The following table gives calculated formation energy and lattice parameter a for 19 crystals of space group P-6m2 that contain oxygen. The calculations used PBE+D3(BJ) and were carried out in VASP 6.6.1.

| crystal | formation energy (eV/atom) | a (Å) |
|---|---|---|
| WMo3O8 | -1.9013 | 2.819 |
| WMoO4 | -1.9018 | 2.823 |
| VAlSe2O2 | -0.9518 | 2.768 |
| ScVSe2O2 | -1.2537 | 2.919 |
| VGaSe2O2 | -0.9541 | 2.786 |
| LiBiO2 | -1.4428 | 3.969 |
| WMoS2O2 | -1.2950 | 2.973 |
| IrWO4 | -0.7700 | 2.885 |
| TaAlO4 | -2.0162 | 2.924 |
| In2CdSiO6 | -1.5609 | 3.483 |
| In2CdSnO6 | -1.3557 | 3.589 |
| VInSe2O2 | -0.8725 | 2.841 |
| W3MoO8 | -1.9024 | 2.827 |
| HfWO4 | -2.2619 | 2.962 |
| VSbO4 | -1.1925 | 2.954 |
| NbSbO4 | -1.4206 | 3.056 |
| TiMoSe2O2 | -1.1941 | 2.943 |
| NbVO4 | -2.1060 | 2.863 |
| GaInO2 | -1.2558 | 3.280 |

Knowing the lattice parameter a of a crystal in this set does not tell you much about its formation energy. The 4 crystals that contain indium have a mean lattice parameter a of 3.298 Å. The others average 2.965 Å.